Calculated Fermi velocity and density of states near the Fermi level of crystals of three elements

For 13 crystals of three elements, the Fermi velocity and density of states near the Fermi level given below were calculated with PBE in FLEUR. Before these calculations, the geometries were relaxed with r2SCAN. Unlike the other columns, the mean atomic mass comes from the formula, not from the calculations.

| crystal | structure | mean atomic mass (u) | mean Fermi velocity (×10⁵ m/s) | DOS within 0.2 eV of the Fermi level (states/eV per atom) |
|---|---|---|---|---|
| MgAg2Au | Heusler | 109.3 | 12.427 | 0.296 |
| TiTaCu2 | Heusler | 89.0 | 2.069 | 1.149 |
| NbW2Mo | Pm | 139.1 | 7.518 | 0.427 |
| MgAuSn | half-Heusler | 113.3 | 10.028 | 0.341 |
| TaVC2 | P-6m2 | 64.0 | 4.401 | 0.578 |
| WSiC | I4mm | 74.6 | 4.952 | 0.609 |
| Ag2AuSn | P-6m2 | 132.9 | 11.471 | 0.293 |
| TiWC | R3m | 81.2 | 2.602 | 0.702 |
| LiMg2Ag | Heusler | 40.9 | 10.415 | 0.339 |
| SnTeS | R3m | 92.8 | 5.565 | 0.659 |
| AlWMo2 | P2/m | 100.7 | 4.098 | 0.692 |
| NbGe2Sb | R3m | 90.0 | 3.304 | 0.607 |
| TiTaMo2 | Heusler | 105.2 | 4.868 | 1.204 |

MgAg2Au has the highest Fermi velocity in the table, at 12.427 ×10⁵ m/s, and TiTaCu2 the lowest, at 2.069 ×10⁵ m/s. The density of states near the Fermi level broadly decreases as the Fermi velocity increases across the table. The trend does not hold for SnTeS relative to TaVC2. The Fermi velocity is higher for SnTeS (5.565 ×10⁵ m/s) than for TaVC2 (4.401 ×10⁵ m/s), while the density of states near the Fermi level is higher for SnTeS (0.659 states/eV per atom) than for TaVC2 (0.578 states/eV per atom).